### Films that contain zinc: minimum direct gap, electron affinity and ionisation energy

The table lists the minimum direct gap, electron affinity and ionisation energy of 8 films that contain zinc. All values were calculated with HSE06@PBE in GPAW 26.7.0. All calculations start from structures that r2SCAN had already relaxed.

```
crystal,crystal structure,film,minimum direct gap (eV),electron affinity (eV),ionisation energy (eV)
Zn2BeTeS2(010),Imm2,3.9 Å,2.78,2.436,5.218
Mg3ZnCd2Te6(010),Cm,6.8 Å,2.61,3.247,5.859
MgZn2Te3(100),Imm2,6.5 Å,2.78,3.387,5.857
ZnSe(10-10),wurtzite,10.4 Å,2.71,3.616,6.330
Zn4TeSe2S(100),I-42m,11.4 Å,1.51,3.702,5.094
ZnCdHgTe3(11-20),P3m1,9.0 Å,1.85,3.741,5.595
ZnS(10-10),P6_3mc,10.9 Å,2.10,3.772,5.870
ZnO(10-10),wurtzite,11.4 Å,2.57,4.669,7.236
```

In electron affinity, Zn4TeSe2S(100) and ZnS(10-10) are almost the same, with 3.702 eV and 3.772 eV. In minimum direct gap, they differ markedly, with 1.51 eV and 2.10 eV. In this table, the minimum direct gap mostly falls as the electron affinity rises. A few crystals may depart from this. Compare ZnO(10-10) with Zn4TeSe2S(100). The electron affinity is 4.669 eV for ZnO(10-10) and 3.702 eV for Zn4TeSe2S(100). The minimum direct gap, however, is 2.57 eV for ZnO(10-10) and 1.51 eV for Zn4TeSe2S(100), so that of ZnO(10-10) is larger.